## Point defects in crystals that contain carbon: change in volume per atom and distance to the site's neighbours

All values in the table were calculated with PET-MAD-S 1.6 using UPET 0.3.1. They cover the change in volume per atom and distance to the site's neighbours of 13 point defects in crystals that contain carbon.

| crystal | crystal structure | defect | change in volume (%) | mean distance to neighbours (Å) |
|---|---|---|---|---|
| Ti2CN | Pmmm | 8.33% Zr | 2.33 | 2.1978 |
| Nb4WCN4 | P3m1 | P-doped, cell of 40 atoms | 2.06 | 2.3537 |
| Ti2C | R-3m | P-doped, cell of 36 atoms | 2.02 | 2.3088 |
| SiGe2C3 | Cm | Sb-doped, cell of 36 atoms | 1.81 | 2.1616 |
| Nb2MoCN2 | P-6m2 | In-doped, cell of 24 atoms | 1.74 | 2.2883 |
| NbSi5Ge3C3 | P3m1 | 16.7% N | 0.88 | 1.9988 |
| SiC | R-3m | 3.85% Ga | 0.76 | 2.0161 |
| Si3Ge2C | I-4m2 | 6.67% Al | 0.58 | 2.3637 |
| Si2GeC | P-4m2 | 6.25% Ga | 0.09 | 2.0694 |
| La2Hf3CN4 | R-3m | 25% O | -0.09 | 2.2849 |
| Hf3TiC4 | Pmmm | W-doped, cell of 32 atoms | -0.40 | 2.2281 |
| HfTa2AlC2 | P-6m2 | Si-doped, cell of 36 atoms | -0.55 | 2.9778 |
| Ti2Nb2CN3 | I4/mmm | W-doped, cell of 32 atoms | -0.75 | 2.1505 |

No systematic dependence of the change in volume per atom on the distance to the site's neighbours is apparent.